# Density of states near the Fermi level, degree of spin polarisation near the Fermi level and maximum atomic spin moment in a set of crystals that contain cobalt

For 8 crystals that contain cobalt, the density of states near the Fermi level, degree of spin polarisation near the Fermi level and maximum atomic spin moment were calculated with vdW-DF-cx, using SIESTA, and the results are collected in the following table. Before the present calculations, all structures were relaxed with PBE. Of the quantities listed, only the mean atomic mass is obtained from the formula rather than from the calculations.

| crystal | structure | DOS within 0.2 eV of the Fermi level (states/eV per atom) | degree of spin polarisation (%) | max. spin moment of an atom (μB) | mean atomic mass (u) |
|---|---|---|---|---|---|
| MnCoB8 | P2/m | 0.4 | 3.50 | 0.5 | 20.0 |
| SrCo2As2 | I4/mmm | 0.7 | 23.50 | 0.5 | 71.1 |
| Mn3CoSi4 | R3 | 0.7 | 9.02 | 0.5 | 42.0 |
| ZrHfCo6B | P4mm | 0.8 | 50.86 | 0.6 | 70.5 |
| CoNiCuSn | P2_1/m | 1.0 | 48.37 | 1.1 | 75.0 |
| FeCo4 | Immm | 1.0 | 67.87 | 2.6 | 58.3 |
| CoPd | C2/m | 1.2 | 79.12 | 1.9 | 82.7 |
| Fe3Co2Ni | P-3m1 | 1.2 | 76.61 | 2.8 | 57.3 |

On the whole, the crystals with the larger maximum atomic spin moment are also those with the higher density of states near the Fermi level. Not every pair follows this pattern. For FeCo4 the maximum atomic spin moment is 2.6 μB and for CoPd it is 1.9 μB, so FeCo4 has the larger maximum atomic spin moment, yet the density of states near the Fermi level of FeCo4, 1.0 states/eV per atom, is lower than the 1.2 states/eV per atom of CoPd.